I calculated the Debye temperature, Grüneisen parameter and elastic constant C33 of 13 crystals of space group P-3m1 that contain sulfur with PBEsol in VASP, and the results are in the table below.

```
crystal    elastic Debye temperature (K)  Grüneisen parameter at 300 K  C33 (GPa)
Pb3Te2S                              196                         2.179         68
Sn3Te2S                              238                         2.497         70
SnPb2SeS2                            236                         2.481         83
SnPb2S3                              248                         2.413         87
CdPb2SeS2                            209                         2.216         91
CdPb2S3                              222                         2.188         95
MgPb2SeS2                            246                         2.032        100
MgPb2S3                              263                         1.990        105
Cd2SnS3                              280                         2.283        106
Mg2SnS3                              402                         1.854        128
Bi2SO2                               284                         2.546        160
La2SO2                               373                         1.528        166
Y2SO2                                490                         1.476        209
```

- The elastic constant C33 ranges from 68 GPa for Pb3Te2S to 209 GPa for Y2SO2.
- As a rule, a higher elastic constant C33 goes with a higher Debye temperature in this table, with some exceptions.
- CdPb2SeS2 and Sn3Te2S go against this. The elastic constant C33 of CdPb2SeS2 is higher (91 GPa against 70 GPa), but its Debye temperature is lower than that of Sn3Te2S (209 K against 238 K).